### Defect formation energy and maximum gap near the Fermi level for point defects in crystals that contain sulfur

Each row holds one of 11 point defects in crystals that contain sulfur. The columns give the defect formation energy and maximum gap near the Fermi level, calculated with PBE in VASP 6.6.1.

```
crystal	crystal structure	defect	defect formation energy (eV)	max. gap near the Fermi level (eV)
Mg3Zn3SeS5	P3m1	Se-on-S antisite (site 5 of 5), cell of 36 atoms	0.187	1.781
GeS2	I-42d	S vacancy, cell of 23 atoms	0.845	1.636
GaInAg2S4	I-4	Ag vacancy (site 2 of 2), cell of 31 atoms	1.086	0.832
ZnCd2Se2S	Imm2	S interstitial, cell of 31 atoms	1.109	0.702
Bi2Sb2Te2SeS3	–	S-on-Sb antisite (3-fold site), sheet, cell of 20 atoms	1.174	0.767
SnPb2SeS2	P3m1	Pb vacancy (next to 6 S), +1% biaxial strain in the (0001) plane, cell of 23 atoms	1.198	0.352
Lu2CdS4	spinel	H interstitial, cell of 29 atoms	1.635	1.317
Ge4TeSe2S	R3m	Te interstitial, cell of 33 atoms	1.845	0.375
Cd5Se2S3	R3m	S vacancy (site 2 of 3), cell of 29 atoms	2.669	0.875
Zn4CdSeS4	R3m	Zn vacancy (site 1 of 4), cell of 29 atoms	3.341	1.236
MgZnSeS	P3m1	Se vacancy (site 4 of 4), cell of 47 atoms	3.420	1.572
```

Knowing the defect formation energy of a crystal here gives no clear hint about its maximum gap near the Fermi level. Among the crystals, 4 contain zinc. Their mean maximum gap near the Fermi level is 1.323 eV, against 0.879 eV for the rest.